The table below lists 6 point defects in crystals that contain nitrogen together with their maximum gap near the Fermi level and maximum atomic spin moment, all of which were calculated with PBE+D4 in CP2K. It should be kept in mind that the geometries come from a prior relaxation with PBEsol.

| crystal | crystal structure | defect | max. gap near the Fermi level (eV) | max. spin moment of an atom (μB) |
|---|---|---|---|---|
| MgSiN2 | I-42d | Si vacancy, cell of 31 atoms | 2.077 | 0.862 |
| GaAlN2 | P3m1 | Al vacancy, cell of 35 atoms | 2.017 | 0.731 |
| AlN | wurtzite | C-doped, +0.75% biaxial strain in the (0001) plane, cell of 36 atoms | 3.506 | 0.577 |
| Si3N4 | P31c | N vacancy (site 1 of 4), cell of 27 atoms | 1.463 | 0.492 |
| Si3C3N8 | Pm | N vacancy (site 4 of 8), cell of 41 atoms | 0.402 | 0.471 |
| ZnSiN2 | R3m | 7.14% C, −1.2% biaxial strain in the (0001) plane | 0.465 | 0.381 |

On the whole, the maximum gap near the Fermi level and the maximum atomic spin moment rise together: where the maximum gap near the Fermi level is larger, the maximum atomic spin moment is mostly larger too, with some exceptions. A counterexample is provided by C-doped AlN, whose maximum gap near the Fermi level of 3.506 eV is larger than the 2.077 eV of the Si vacancy in MgSiN2, while its maximum atomic spin moment (0.577 μB) is nevertheless smaller than the 0.862 μB of the Si vacancy in MgSiN2. The maximum gap near the Fermi level ranges from 0.402 eV for the N vacancy in Si3C3N8 up to 3.506 eV for C-doped AlN, so these two crystals mark the smallest and the largest maximum gap near the Fermi level in the table.